# Point defects in crystals that contain nitrogen: maximum shift of a host atom and maximum gap near the Fermi level

This table holds calculated values of the maximum shift of a host atom and maximum gap near the Fermi level for 9 point defects in crystals that contain nitrogen, obtained with PBEsol in the unnamed code.

| crystal | crystal structure | defect | max. shift of a host atom (Å) | max. gap near the Fermi level (eV) |
|---|---|---|---|---|
| MgSiN2 | Pna2_1 | Mg interstitial, cell of 33 atoms | 1.523 | 2.36 |
| Si2N2O | Cmc2_1 | Si interstitial, cell of 41 atoms | 0.598 | 2.28 |
| ScInN2 | Pmn2_1 | In-on-Sc antisite, cell of 32 atoms | 0.090 | 1.37 |
| Sc3InN4 | R-3m | In vacancy, cell of 31 atoms | 0.102 | 0.89 |
| Sc4AlInN6 | C2/m | N vacancy (site 1 of 2), cell of 47 atoms | 0.248 | 0.64 |
| Y6ScGaN8 | C2/m | Ga-on-Y antisite (site 3 of 3), cell of 32 atoms | 0.427 | 0.58 |
| Sc3Al2InN6 | P3m1 | N vacancy (site 4 of 6), cell of 47 atoms | 0.073 | 0.37 |
| Sc3AlN4 | R-3m | N vacancy (next to 6 Sc), cell of 31 atoms | 0.061 | 0.27 |
| Sc5GaN6 | P-3m1 | N vacancy (site 3 of 3), cell of 47 atoms | 0.061 | 0.23 |

For the crystals that contain indium, 4 in number, the mean maximum shift of a host atom is 0.128 Å, while the remaining crystals average 0.534 Å. The maximum gap near the Fermi level and the maximum shift of a host atom largely go together: a larger maximum gap near the Fermi level usually comes with a larger maximum shift of a host atom. An exception is the In-on-Sc antisite in ScInN2: its maximum gap near the Fermi level of 1.37 eV is larger than that of the Ga-on-Y antisite in Y6ScGaN8 (0.58 eV), while its maximum shift of a host atom of 0.090 Å is smaller than that of the Ga-on-Y antisite in Y6ScGaN8 (0.427 Å).